### Table of crystals of four elements: densities of states near the Fermi level

Calculated densities of states near the Fermi level are given for 6 crystals of four elements. The calculations were done with SCAN in VASP. Relaxation of the structures was done beforehand, with PBEsol. The mean atomic mass was not calculated here. It is given by the chemical formula alone.

| crystal | DOS within 0.2 eV of the Fermi level (states/eV per atom) | mean atomic mass (u) |
|---|---|---|
| MgHg3Te3Se (P4/mmm) | 0.42 | 135.98 |
| La2CuIrSb4 (P-4m2) | 0.61 | 127.58 |
| Al4TeSeS2 (Fmm2) | 0.09 | 47.33 |
| Co2PtRuSi4 (Pm) | 0.35 | 65.79 |
| AlIn3BiAs3 (R3m) | 0.08 | 100.65 |
| Rb2Cu2Br3Cl3 (Cm) | 0.63 | 64.41 |

Of all entries, the density of states near the Fermi level of Rb2Cu2Br3Cl3 is highest (0.63 states/eV per atom). That of AlIn3BiAs3 is lowest (0.08 states/eV per atom). A clear link between mean atomic mass and density of states near the Fermi level is not seen here.